Density of states near the Fermi level and Young's modulus of crystals with the rock-salt structure

The following table gives calculated density of states near the Fermi level and Young's modulus for 7 crystals with the rock-salt structure. The calculations used PBEsol and were carried out with VASP.

| crystal | DOS within 0.2 eV of the Fermi level (states/eV per atom) | Young's modulus (GPa) |
|---|---|---|
| BP | 0.374 | 132 |
| MnSe | 0.593 | 92 |
| YO | 0.384 | 227 |
| MnTe | 0.746 | 82 |
| LuTe | 0.545 | 59 |
| ZrSi | 0.248 | 127 |
| PdO | 0.621 | 52 |

The density of states near the Fermi level and the Young's modulus broadly move in opposite directions: where the density of states near the Fermi level is higher, the Young's modulus is usually lower. The tendency does not hold for YO and ZrSi. Although the density of states near the Fermi level of YO is higher (0.384 states/eV per atom compared with 0.248 states/eV per atom), its Young's modulus, 227 GPa, is higher than that of ZrSi, 127 GPa. The density of states near the Fermi level ranges from 0.248 states/eV per atom for ZrSi to 0.746 states/eV per atom for MnTe.